## Computed effective hole mass and formation energy across crystals of space group P4/mmm

For this table we calculated the effective hole mass and formation energy of 13 crystals of space group P4/mmm, using r2SCAN+rVV10 as implemented in the unnamed code. Unlike the other columns, the mean atomic mass is worked out from the formula alone.

| crystal | hole mass (mₑ) | mean atomic mass (u) | formation energy (eV/atom) |
|---|---|---|---|
| SrZrAl2O6 | 1.6 | 32.9 | -3.304 |
| SrHfAl2O6 | 1.7 | 41.6 | -3.277 |
| CaHfAl2O6 | 0.8 | 36.9 | -3.264 |
| MgHfAl2O6 | 1.8 | 35.3 | -2.974 |
| SrTiAl2O6 | 0.7 | 28.5 | -2.953 |
| Ca3MnO4 | 0.9 | 29.9 | -2.915 |
| Ca2TaInO6 | 0.6 | 47.2 | -2.809 |
| HfAl2PbO6 | 0.5 | 53.6 | -2.805 |
| HfTiPb2O6 | 0.5 | 73.7 | -2.674 |
| ZrTiPb2O6 | 0.5 | 64.9 | -2.641 |
| Ca3HgO4 | 0.6 | 48.1 | -2.557 |
| ScPb2SbO6 | 0.6 | 67.7 | -2.075 |
| TaInSn2O6 | 0.7 | 62.9 | -1.884 |

There is a general trend in the table for the effective hole mass to be smaller where the mean atomic mass is higher. An example that goes the other way: the mean atomic mass of SrHfAl2O6 (41.6 u) is higher than that of SrTiAl2O6 (28.5 u), and still SrHfAl2O6 has a larger effective hole mass, 1.7 mₑ compared with 0.7 mₑ. The same happens with ScPb2SbO6 and HfAl2PbO6. Although ScPb2SbO6 has a higher mean atomic mass than HfAl2PbO6 (67.7 u versus 53.6 u), its effective hole mass of 0.6 mₑ is larger than that of HfAl2PbO6, which is 0.5 mₑ. The effective hole mass increases step by step through SrTiAl2O6 0.7 mₑ, SrZrAl2O6 1.6 mₑ, SrHfAl2O6 1.7 mₑ, a series in which only one element changes, down a single group. If you split the table, the 3 crystals that contain strontium come to a mean effective hole mass of 1.3 mₑ, compared with 0.8 mₑ for the rest.